This table summarises the minimum direct gaps of 8 crystals that contain zinc. The values are not measured but were calculated with PBE+D3(BJ) in GPAW. These calculations start from structures that had already been relaxed with r2SCAN. Of the quantities listed, only the mean atomic mass is independent of the calculations, since it is fixed by the formula.

```
crystal      structure  minimum direct gap (eV)  mean atomic mass (u)
Zn2CdSeS2         P3m1                    0.713                    64
ZnBeHgTe3           Cm                    0.914                   110
ZnTe       zinc blende                    1.277                    96
ZnSe       zinc blende                    1.328                    72
ZnSe          wurtzite                    1.357                    72
ZnS               P3m1                    2.167                    49
ZnBe2Cl6          C222                    4.783                    33
ZnBe2F6           C222                    6.031                    22
```

At the extremes of the table are ZnBe2F6, whose minimum direct gap of 6.031 eV is the largest minimum direct gap listed, and Zn2CdSeS2, whose minimum direct gap of 0.713 eV is the smallest minimum direct gap. The table shows a broad inverse tendency: where the minimum direct gap is larger, the mean atomic mass is usually lower. One departure concerns ZnTe and Zn2CdSeS2. With a minimum direct gap of 1.277 eV, ZnTe exceeds Zn2CdSeS2 (0.713 eV), while its mean atomic mass, at 96 u, is higher than that of Zn2CdSeS2, at 64 u. Of the crystals in the table, 3 contain beryllium. Their mean minimum direct gap is 3.909 eV, while that of the remaining crystals is 1.368 eV.